Listed: 14 crystals that contain yttrium, with their mean nearest-neighbour distance, Debye temperature and elastic constant C44 from PET-OMat-S calculations in UPET.

| crystal | structure | mean nearest-neighbour distance (Å) | elastic Debye temperature (K) | C44 (GPa) |
|---|---|---|---|---|
| Y2In3N5 | I4/mmm | 2.317 | 506.3 | 110.39 |
| YO | rock salt | 2.406 | 500.1 | 64.61 |
| Y2CN | R-3m | 2.482 | 488.1 | 84.45 |
| YScGaN3 | P3m1 | 2.265 | 450.8 | 60.99 |
| YTiO3 | cubic perovskite | 2.109 | 435.2 | 21.27 |
| YNi3 | Cu3Au type | 2.719 | 365.3 | 68.73 |
| YGa2 | P6/mmm | 2.685 | 340.4 | 55.72 |
| YRh | CsCl type | 2.972 | 287.9 | 34.22 |
| YNiBi | half-Heusler | 2.809 | 283.9 | 45.39 |
| YPt2 | cubic Laves | 2.874 | 272.9 | 79.76 |
| YRhAs | I4_1md | 2.636 | 236.2 | 33.78 |
| Y3Ag4 | R-3 | 2.950 | 202.9 | 19.33 |
| Na3SrYSe4 | P-43m | 2.855 | 175.5 | 8.43 |
| YAu3 | Cu3Au type | 3.083 | 111.2 | 7.89 |

The Debye temperature is highest for Y2In3N5 (506.3 K) and lowest for YAu3 (111.2 K). In most cases, the crystal with the larger mean nearest-neighbour distance has the lower Debye temperature. Counterexample: YO and YTiO3. Mean nearest-neighbour distance: 2.406 Å and 2.109 Å. Debye temperature: 500.1 K and 435.2 K. So YO has the larger mean nearest-neighbour distance and yet the higher Debye temperature.